Table of Young's modulus, elastic constant C12, elastic constant C44 and elastic constant C13 for crystals that contain osmium

For 10 crystals that contain osmium, the Young's modulus, elastic constant C12, elastic constant C44 and elastic constant C13 were calculated with MACE-MPA-0, using MACE, and are given in the following table.

```json
[
  {"crystal": "Li2TaOsO6 (R3)", "Young's modulus (GPa)": 185, "C12 (GPa)": 54.56, "C44 (GPa)": 90, "C13 (GPa)": 90.28},
  {"crystal": "Sr2TiOsS6 (I4/m)", "Young's modulus (GPa)": 73, "C12 (GPa)": 58.70, "C44 (GPa)": 19, "C13 (GPa)": 60.39},
  {"crystal": "Li2VOsO6 (R3)", "Young's modulus (GPa)": 173, "C12 (GPa)": 78.78, "C44 (GPa)": 76, "C13 (GPa)": 89.48},
  {"crystal": "Li2NbOsO6 (R-3)", "Young's modulus (GPa)": 174, "C12 (GPa)": 67.60, "C44 (GPa)": 81, "C13 (GPa)": 97.53},
  {"crystal": "MgOsO3 (R-3c)", "Young's modulus (GPa)": 135, "C12 (GPa)": 230.72, "C44 (GPa)": 62, "C13 (GPa)": 149.13},
  {"crystal": "Zr2CuOs (P4/mmm)", "Young's modulus (GPa)": 141, "C12 (GPa)": 120.80, "C44 (GPa)": 57, "C13 (GPa)": 125.57},
  {"crystal": "Li2NbOsS6 (R-3)", "Young's modulus (GPa)": 66, "C12 (GPa)": 33.04, "C44 (GPa)": 26, "C13 (GPa)": 49.59},
  {"crystal": "Li2NbOsN6 (R-3)", "Young's modulus (GPa)": 102, "C12 (GPa)": 31.07, "C44 (GPa)": 59, "C13 (GPa)": 55.08},
  {"crystal": "Na2NbOsO6 (R-3)", "Young's modulus (GPa)": 138, "C12 (GPa)": 89.66, "C44 (GPa)": 45, "C13 (GPa)": 101.46},
  {"crystal": "CoNiOsSi6 (P3m1)", "Young's modulus (GPa)": 88, "C12 (GPa)": 146.15, "C44 (GPa)": 39, "C13 (GPa)": 142.11}
]
```

- The highest Young's modulus in the table belongs to Li2TaOsO6, with 185 GPa, and the lowest to Li2NbOsS6, with 66 GPa.
- A higher Young's modulus goes, as a rule, with a higher elastic constant C44.
- Of Zr2CuOs and MgOsO3, it is Zr2CuOs that has the higher Young's modulus (141 GPa, against 135 GPa for MgOsO3). Its elastic constant C44, however, is lower: 57 GPa against 62 GPa.
- A further exception is Na2NbOsO6, whose Young's modulus of 138 GPa is higher than the 102 GPa of Li2NbOsN6, while its elastic constant C44 of 45 GPa is lower than that of Li2NbOsN6 (59 GPa).
- A mean Young's modulus of 161 GPa is found for the 5 crystals that contain oxygen, and one of 94 GPa for the rest.